The table below lists the maximum atomic spin moments of 8 crystals that contain manganese, calculated with WC in SIESTA. The atomic positions and cell parameters were fixed at the result of a preceding relaxation with PBEsol. The column for mean atomic mass is computed from the formula of each crystal and is independent of the method used.

| crystal | structure | max. spin moment of an atom (μB) | mean atomic mass (u) |
|---|---|---|---|
| Mn2CuPt | F-43m | 3.56 | 92.1 |
| MnNi3Pt2 | P4/mmm | 3.47 | 103.5 |
| BaMnO3 | P6_3/mmc | 2.63 | 48.1 |
| Sr2HfMnO6 | P4/mmm | 2.63 | 50.5 |
| Sr2TiMnO6 | P4/mmm | 2.61 | 37.4 |
| Ca2TiMnO6 | P4/mmm | 2.58 | 27.9 |
| Mg2TiMnO6 | P4/mmm | 2.57 | 24.7 |
| MnCrB8 | P2/m | 0.54 | 19.3 |

At the two ends of the range in maximum atomic spin moment are MnCrB8, with 0.54 μB, and Mn2CuPt, with 3.56 μB. A higher mean atomic mass mostly goes together with a larger maximum atomic spin moment in this table.

The tendency does not hold for MnNi3Pt2 and Mn2CuPt: with 103.5 u the mean atomic mass of MnNi3Pt2 is higher than the 92.1 u of Mn2CuPt, while the maximum atomic spin moment of MnNi3Pt2, 3.47 μB, is smaller than that of Mn2CuPt, 3.56 μB. The maximum atomic spin moment increases monotonically in the series Mg2TiMnO6 2.57 μB, Ca2TiMnO6 2.58 μB, Sr2TiMnO6 2.61 μB, where only one element varies, down a group of the periodic table. These results do not demonstrate that all of the crystals can be made, and some exist only as hypothetical structures.